**Table: minimum direct gap and effective electron mass of crystals that contain niobium**

Using VASP 6.6.1 at the AM05 level, we calculated the minimum direct gap and effective electron mass of 6 crystals that contain niobium. The values are listed below. Structural relaxation was done beforehand, with PBEsol.

| crystal | structure | minimum direct gap (eV) | electron mass (mₑ) |
|---|---|---|---|
| Sr2NbSbO6 | I4/m | 1.2 | 0.5 |
| KLiNb2O6 | R32 | 2.0 | 0.5 |
| Sr2NbBiO6 | I4/m | 2.1 | 0.6 |
| Sr2LaNbO6 | I4/m | 3.3 | 0.9 |
| Sr2NbAlO6 | I4/m | 3.1 | 0.9 |
| La2TaNbO8 | P2 | 3.6 | 2.2 |

On the whole, the minimum direct gap is larger where the effective electron mass is larger.